## The distance to the site's neighbours, change in volume per atom and density of states near the Fermi level of point defects in crystals that contain silicon

The table below lists the distance to the site's neighbours, change in volume per atom and density of states near the Fermi level of 10 point defects in crystals that contain silicon, all of which I calculated with PBEsol in VASP 6.6.1.

| crystal | crystal structure | defect | mean distance to neighbours (Å) | change in volume (%) | DOS within 0.4 eV of the Fermi level (states/eV per atom) |
|---|---|---|---|---|---|
| WMoSi3Ge | Cm | 16.7% As | 2.6594 | 0.16 | 0.17 |
| Nb4SiC3 | P6_3/mmc | 16.7% Sb | 2.8145 | 1.35 | 0.43 |
| W3MoSi8 | P2/m | Mn-doped, cell of 24 atoms | 2.5569 | −1.53 | 0.18 |
| Si3Ge2SnC2 | Pmm2 | B-doped, cell of 32 atoms | 2.0381 | 1.20 | 0.24 |
| Fe3Si | Fm-3m | Al-doped, cell of 32 atoms | 2.4428 | 0.90 | 0.86 |
| Si2GeC | P3m1 | N-doped, cell of 36 atoms | 2.0421 | 0.49 | 0.23 |
| NbSi2 | P6_422 | Ge-doped, cell of 27 atoms | 2.8615 | 0.57 | 0.33 |
| WSi2 | I4/mmm | 25% Bi | 2.8237 | 18.24 | 0.31 |
| Si3C | Pmn2_1 | N-doped, cell of 32 atoms | 1.9373 | −0.32 | 0.17 |
| TiTaSi4 | P2/c | 16.7% Zr | 2.7276 | 1.43 | 0.27 |

When I compared the change in volume per atom with the density of states near the Fermi level, a larger change in volume per atom was most of the time linked to a higher density of states near the Fermi level. I noticed at least one case that does not fit. With 18.24 %, the change in volume per atom of WSi2 with 25% Bi is larger than the 0.90 % of Al-doped Fe3Si, but the density of states near the Fermi level of WSi2 with 25% Bi is lower, at 0.31 states/eV per atom against 0.86 states/eV per atom. The change in volume per atom ranges from −1.53 % for Mn-doped W3MoSi8 to 18.24 % for WSi2 with 25% Bi.